### Crystals that contain lithium compared by maximum atomic spin moment and degree of spin polarisation near the Fermi level

What follows is a table of maximum atomic spin moment and degree of spin polarisation near the Fermi level for 9 crystals that contain lithium, all of it calculated with PBEsol in GPAW. The geometries were relaxed beforehand, using PBE.

\begin{tabular}{lrr}
\hline
crystal & max. spin moment of an atom (μB) & degree of spin polarisation (\%) \\
\hline
LiNiO2 (R-3m) & 0.766 & 100 \\
Li3Mn2Zn3 (P4mm) & 3.582 & 44 \\
LiCo3C (Pm-3m) & 0.737 & 81 \\
Li2FeNiO4 (I-4m2) & 2.957 & 37 \\
Li3Zn3Cr2 (P4mm) & 3.401 & 13 \\
NaLiMn2Se4 (Pm) & 3.885 & 100 \\
Li2Cu2MoS4 (I-42m) & 1.176 & 66 \\
Li2CrFeO4 (I-4m2) & 3.588 & 14 \\
Li2MnFeO4 (I-4m2) & 3.680 & 44 \\
\hline
\end{tabular}

In this table I find no clear connection between the maximum atomic spin moment and the degree of spin polarisation near the Fermi level. Averaging the degree of spin polarisation near the Fermi level gives 32 % for the 3 crystals that contain iron and 67 % for all the others.

Keep in mind that calculations of this sort leave open whether all of these crystals can be made, and some exist only on paper.